Listed below are 7 crystals of three elements together with their volume per atom and maximum atomic spin moment. All values were obtained from vdW-DF-cx calculations performed in SIESTA.

| crystal | structure | volume per atom (Å³) | max. spin moment of an atom (μB) |
|---|---|---|---|
| MnCuO2 | P-1 | 11.14 | 3.5 |
| VCrTe4 | P2/m | 25.64 | 2.7 |
| MnPtSb | half-Heusler | 19.80 | 3.9 |
| TiGa3O6 | R3 | 10.27 | 0.7 |
| Li2IrO3 | C2/m | 12.91 | 0.5 |
| Ti2I3Cl3 | Pm | 30.03 | 0.0 |
| VAlBi | P3_112 | 18.55 | 0.6 |

In this table, the maximum atomic spin moment and the volume per atom show no clear relation.